## Table of substitution energy, change in volume per atom and density of states near the Fermi level for point defects in crystals that contain tantalum

Here are 7 point defects in crystals that contain tantalum. The substitution energy, change in volume per atom and density of states near the Fermi level in each row come from PBEsol calculations run in VASP.

```
crystal    crystal structure                      defect  substitution energy (eV)  change in volume (%)  DOS within 0.4 eV of the Fermi level (states/eV per atom)
TaNbCo4                F-43m   W-doped, cell of 24 atoms                      0.55                 -0.57                                                        1.5
Ta2C               CdI2 type  Ti-doped, cell of 27 atoms                     -0.08                 -0.31                                                        0.3
TiTaAl6                 Cmmm  Sn-doped, cell of 32 atoms                      0.81                  1.36                                                        0.3
TiTaC2                P4/mmm  Hf-doped, cell of 32 atoms                      0.03                  1.24                                                        0.3
HfTaMoSi6                 P2   W-doped, cell of 36 atoms                      0.64                 -0.60                                                        0.3
TaNbAl6                 Cmmm  Cd-doped, cell of 32 atoms                      1.05                  1.04                                                        0.2
Ta2NbN3                  P-6  Mo-doped, cell of 36 atoms                      2.28                 -0.32                                                        0.2
```

The substitution energy ranges from -0.08 eV for Ti-doped Ta2C up to 2.28 eV for Mo-doped Ta2NbN3. Crystals with a higher density of states near the Fermi level mostly have a lower substitution energy. Ti-doped Ta2C and W-doped TaNbCo4 are one counterexample. The density of states near the Fermi level of W-doped TaNbCo4 (1.5 states/eV per atom) is higher than that of Ti-doped Ta2C (0.3 states/eV per atom), but the substitution energy of W-doped TaNbCo4 (0.55 eV) is higher than that of Ti-doped Ta2C (-0.08 eV). If we group by whether the crystals contain niobium, the 3 that do average 1.29 eV in substitution energy, and the others 0.35 eV. All defects here are neutral. Their energies assume atoms are exchanged with the pure elements.